Effective electron mass and minimum optical phonon frequency in crystals that contain lutetium

Here we look at 13 crystals that contain lutetium. The table shows their effective electron mass and minimum optical phonon frequency. We calculated these values with r2SCAN, using the unnamed plane-wave code.

<table>
<tr><th>crystal</th><th>structure</th><th>electron mass (mₑ)</th><th>min. optical phonon at Γ (cm⁻¹)</th></tr>
<tr><td>BaLiLuTeO6</td><td>F-43m</td><td>0.383</td><td>−280</td></tr>
<tr><td>LuScO3</td><td>R-3c</td><td>0.701</td><td>−253</td></tr>
<tr><td>LuYO3</td><td>R-3c</td><td>0.487</td><td>−196</td></tr>
<tr><td>LuGaO3</td><td>R-3c</td><td>0.395</td><td>−138</td></tr>
<tr><td>LuYGa2O6</td><td>Imm2</td><td>0.428</td><td>−71</td></tr>
<tr><td>LuGa2InO6</td><td>P-3m1</td><td>0.294</td><td>80</td></tr>
<tr><td>LuBiO4</td><td>C2/c</td><td>0.291</td><td>84</td></tr>
<tr><td>Li2LuInO4</td><td>I-4m2</td><td>0.386</td><td>84</td></tr>
<tr><td>Lu2Si2O7</td><td>P2_1/m</td><td>0.444</td><td>84</td></tr>
<tr><td>LuScAs2O8</td><td>I-4m2</td><td>0.519</td><td>92</td></tr>
<tr><td>Lu2CdSiO6</td><td>R-3</td><td>0.402</td><td>110</td></tr>
<tr><td>NaLuS2</td><td>R-3m</td><td>0.511</td><td>123</td></tr>
<tr><td>LuAlO3</td><td>R32</td><td>0.437</td><td>141</td></tr>
</table>

Let us start with the minimum optical phonon frequency. LuAlO3 has the highest minimum optical phonon frequency in the table, at 141 cm⁻¹. BaLiLuTeO6 has the lowest, at −280 cm⁻¹. Does the effective electron mass depend on the minimum optical phonon frequency here? The table gives no clear sign of it. Here is a simple rule for reading this table. Each negative frequency is really an imaginary one. Imaginary frequencies tell us that the structure is unstable in this form.